# Computed gap between filled and empty levels and maximum atomic spin moment for carbon-doped crystals that contain nitrogen

The table below holds the gap between filled and empty levels and maximum atomic spin moment of 10 carbon-doped crystals that contain nitrogen. All values were calculated with HSE06@PBE in GPAW. Structural relaxation had been carried out separately, with PBE.

| crystal | crystal structure | defect | gap between filled and empty levels (eV) | max. spin moment of an atom (μB) |
|---|---|---|---|---|
| Hf3Ge3N8 | R3 | C-doped, cell of 28 atoms | 2.104 | 0.26 |
| SiGe3N4O2 | P1 | C-doped, cell of 30 atoms | 2.708 | 0.26 |
| Ge3N4 | P31c | C-doped, cell of 28 atoms | 2.489 | 0.25 |
| Si5Ge7N16 | P1 | C-doped, cell of 28 atoms | 2.319 | 0.24 |
| Si2GeN4 | P2_1/m | C-doped, cell of 28 atoms | 1.976 | 0.24 |
| Si3Ge3N8 | P-6 | C-doped, cell of 42 atoms | 2.139 | 0.24 |
| Sr2NCl | R-3m | C-doped, cell of 28 atoms | 1.384 | 0.20 |
| HfSi2N4 | Cc | C-doped, cell of 28 atoms | 1.611 | 0.19 |
| GaAl3N4 | Pm | C-doped, cell of 32 atoms | 1.218 | 0.18 |
| Al5GaN6 | Cm | C-doped, cell of 36 atoms | 1.230 | 0.18 |

At the extremes of gap between filled and empty levels stand C-doped SiGe3N4O2 with 2.708 eV and C-doped GaAl3N4 with 1.218 eV. As a tendency, crystals whose maximum atomic spin moment is larger also have a larger gap between filled and empty levels.

An exception is C-doped Hf3Ge3N8: its maximum atomic spin moment is larger than that of C-doped Si5Ge7N16 (0.26 μB against 0.24 μB), yet its gap between filled and empty levels is smaller (2.104 eV against 2.319 eV). The mean gap between filled and empty levels is 2.289 eV for the 6 crystals that contain germanium and 1.361 eV for all others.